**Computed volume per atom and density of crystals that contain oxygen**

The following table covers 14 crystals that contain oxygen and gives their volume per atom and density as calculated with r2SCAN in the unnamed code. The mean atomic mass column reflects the formula of each crystal, not a computed value.

| crystal | volume per atom (Å³) | mean atomic mass (u) | density (g/cm³) |
|---|---|---|---|
| MnO2 (rutile) | 9.2 | 28.98 | 5.3 |
| Ga2O3 (Cmcm) | 9.2 | 37.49 | 6.8 |
| IrO2 (rutile) | 10.6 | 74.74 | 11.7 |
| MnO (R-3m) | 10.7 | 35.47 | 5.5 |
| TiO (zinc blende) | 12.2 | 31.93 | 4.3 |
| BiVO4 (I4_1/a) | 12.7 | 53.99 | 7.1 |
| BaTiO3 (Cmmm) | 12.8 | 46.64 | 6.1 |
| CaO (NiAs type) | 13.9 | 28.04 | 3.4 |
| ZnHgO2 (P-4m2) | 14.4 | 74.49 | 8.6 |
| MgHgO2 (P-4m2) | 14.5 | 64.22 | 7.4 |
| Na3OF (Pm-3m) | 16.4 | 20.79 | 2.1 |
| CdO2 (Pn-3m) | 17.1 | 48.14 | 4.7 |
| BiClO (P4/nmm) | 19.1 | 86.81 | 7.5 |
| SrO (P4_2/mnm) | 22.6 | 51.81 | 3.8 |

The density and the mean atomic mass mostly increase together across the table. MnO and SrO go the other way. MnO has the higher density, 5.5 g/cm³ against 3.8 g/cm³, and still its mean atomic mass is lower, 35.47 u against 51.81 u.

The atoms of SrO are heavier than those of MnO, yet SrO has the lower density. Its volume per atom of 22.6 Å³ against 10.7 Å³ for MnO explains this, because density is mean atomic mass over volume per atom. The density ranges from 2.1 g/cm³ for Na3OF up to 11.7 g/cm³ for IrO2.